Calculated with PBEsol in VASP 6.6.1, the mean nearest-neighbour distance, Young's modulus and minimum optical phonon frequency of 11 crystals that contain zinc are set out below.

```
crystal,structure,mean nearest-neighbour distance (Å),Young's modulus (GPa),min. optical phonon at Γ (cm⁻¹)
ZnSnAsP,P3m1,2.45,81.6,50
MgZnCd2Se4,Amm2,2.52,47.3,37
ZnOsO4,P2/c,1.90,160.9,115
BaZn2Si2,I4/mmm,2.67,125.8,75
Zn2GeSn2O8,C2/m,1.95,69.4,86
ZnCdSnO4,Pmma,2.03,135.0,44
ScZnInO4,R3m,2.03,142.4,79
Zn6Te3SeS2,P31m,2.42,68.8,47
Zn2SiO4,Pbam,1.85,192.1,81
Mg2ZnCdTe4,Pm,2.71,38.7,34
MgZnHg3Te5,Imm2,2.76,38.8,19
```

The highest Young's modulus in the table belongs to Zn2SiO4, at 192.1 GPa, and the lowest to Mg2ZnCdTe4, at 38.7 GPa. Crystals with a larger mean nearest-neighbour distance tend to have a lower Young's modulus. BaZn2Si2 is an exception: its mean nearest-neighbour distance is larger than that of Zn6Te3SeS2 (2.67 Å against 2.42 Å), yet its Young's modulus is higher (125.8 GPa against 68.8 GPa). Taking the 3 crystals that contain magnesium separately gives a mean Young's modulus of 41.6 GPa, while the remaining crystals average 122.0 GPa. Whether every crystal listed here can actually be made is not established by these calculations. Some are known only on paper.